Crystals of space group Pmn2_1: volume per atom, band gap and bulk modulus

Calculations with PBEsol, carried out in VASP 6.6.1, provide the volume per atom, band gap and bulk modulus of the 14 crystals of space group Pmn2_1 listed in the table below.

```
crystal    volume per atom (Å³)  band gap (eV)  bulk modulus (GPa)
AlCuSe2                    21.5           0.00               67.26
Al2SeS                     24.2           1.67               32.31
LiBiTeSe                   26.8           0.75               29.79
Hg2SeS                     27.2           0.00               54.73
Pb2SeS                     27.1           0.16               54.31
OsSnO                      15.5           0.16               75.38
LiAgH2                     10.2           1.58               49.77
SiCN2                       8.9           1.36              203.42
AlCuS2                     18.2           0.36               82.66
Ga2AsBr                    27.9           0.65               27.77
TiWN                       11.8           0.00              288.39
HgCdSe2                    28.7           0.00               51.83
K2Na2AsCl                  29.5           0.00               13.41
AlCuTe2                    27.1           0.17               54.69
```

Among these crystals, the bulk modulus is highest for TiWN (288.39 GPa) and lowest for K2Na2AsCl (13.41 GPa). A tendency can be observed for the bulk modulus to be lower in crystals whose volume per atom is larger, though not without exceptions. The tendency does not hold for AlCuSe2 and LiAgH2. The volume per atom is 21.5 Å³ for AlCuSe2 and 10.2 Å³ for LiAgH2, but the bulk modulus of AlCuSe2, 67.26 GPa, is higher than the 49.77 GPa of LiAgH2. As one element is replaced by its heavier group neighbours (AlCuS2 82.66 GPa, AlCuSe2 67.26 GPa, AlCuTe2 54.69 GPa), the bulk modulus declines steadily.